Computed ionisation energy, band gap and electron affinity across films with (001) faces

For 8 films with (001) faces, I calculated ionisation energy, band gap and electron affinity with PBE in VASP, and the table collects them. All calculations start from structures already relaxed with PBEsol.

<table>
<tr><th>crystal</th><th>crystal structure</th><th>film</th><th>ionisation energy (eV)</th><th>band gap (eV)</th><th>electron affinity (eV)</th></tr>
<tr><td>Al4GeO8(001)</td><td>C2/m</td><td>15.1 Å</td><td>6.615</td><td>2.051</td><td>4.565</td></tr>
<tr><td>Si(001)</td><td>Cmcm</td><td>12.7 Å, H-capped</td><td>4.412</td><td>0.555</td><td>3.858</td></tr>
<tr><td>CsI(001)</td><td>rock salt</td><td>11.4 Å</td><td>5.425</td><td>3.975</td><td>1.450</td></tr>
<tr><td>Ge(001)</td><td>P4_32_12</td><td>5.3 Å, H-capped</td><td>5.207</td><td>1.857</td><td>3.349</td></tr>
<tr><td>SiGe(001)</td><td>C2/c</td><td>8.3 Å, H-capped</td><td>4.963</td><td>1.438</td><td>3.524</td></tr>
<tr><td>LaNbO4(001)</td><td>I4_1/a</td><td>8.6 Å</td><td>6.843</td><td>3.945</td><td>2.899</td></tr>
<tr><td>ZrSiO4(001)</td><td>I4_1/a</td><td>7.8 Å</td><td>7.405</td><td>4.221</td><td>3.184</td></tr>
<tr><td>Al2Ge2O7(001)</td><td>C2/c</td><td>4.6 Å</td><td>6.596</td><td>3.306</td><td>3.290</td></tr>
</table>

The highest ionisation energy in the table belongs to ZrSiO4(001) at 7.405 eV, and the lowest to Si(001) at 4.412 eV. Mostly, the crystals with a larger band gap also show a higher ionisation energy. Against the tendency, CsI(001) and Al4GeO8(001) stand the other way round in ionisation energy: CsI(001) has the larger band gap (3.975 eV vs. 2.051 eV), but an ionisation energy of 5.425 eV, which is lower than 6.615 eV. Between CsI(001) and LaNbO4(001) there is little difference in band gap (3.975 eV vs. 3.945 eV), but a clear one in ionisation energy (5.425 eV vs. 6.843 eV). For the 4 entries that contain oxygen, the mean ionisation energy comes to 6.865 eV. The remaining crystals average 5.002 eV.